Table of Poisson's ratio, bulk modulus, density and longitudinal speed of sound: crystals of space group P4/mmm

Using VASP 6.6.1, the Poisson's ratio, bulk modulus, density and longitudinal speed of sound of 15 crystals of space group P4/mmm were calculated with PBEsol. The results are set out in the table below.

```
crystal    Poisson's ratio  bulk modulus (GPa)  density (g/cm³)  longitudinal speed of sound (km/s)
Ti3Rh2Mo             0.366               200.4             8.38                                 5.8
AlNi                 0.302               173.2             6.07                                 6.8
SrCa2BiN             0.173                54.7             5.29                                 4.7
BaCaZr2O6            0.299               163.4             5.33                                 7.1
Ag3Au                0.379               131.6            12.95                                 3.7
Y2CuIr               0.328               109.8             9.17                                 4.3
CaSnPb2              0.307                45.7             8.55                                 2.9
TiInN2               0.285               215.4             7.13                                 7.1
Sr2HfTaO6            0.294               187.1             7.83                                 6.3
BaSrTe2              0.258                33.7             5.08                                 3.4
CsLiNb2O6            0.269               186.1             5.42                                 7.7
Mg2HfTiO6            0.302               185.6             5.07                                 7.7
ScZrN2               0.207               245.1             5.94                                 9.0
Rb2TaNbO6            0.230               194.3             6.88                                 7.3
CoIrSi4              0.360               186.1             7.29                                 6.0
```

Of all the crystals listed, Ag3Au has the highest Poisson's ratio (0.379) and SrCa2BiN the lowest (0.173). As a rule, though not always, the crystals whose density is higher are also those whose Poisson's ratio is higher.

Not every pair fits, however. For Rb2TaNbO6 and Mg2HfTiO6 the density is 6.88 g/cm³ and 5.07 g/cm³, and the Poisson's ratio is 0.230 and 0.302, so the higher density here goes with the lower Poisson's ratio. SrCa2BiN and BaCaZr2O6 have nearly the same density (5.29 g/cm³ and 5.33 g/cm³), but clearly different Poisson's ratio (0.173 and 0.299). Averaged over the 3 crystals that contain nitrogen, the Poisson's ratio is 0.222. Over the remaining crystals it is 0.308.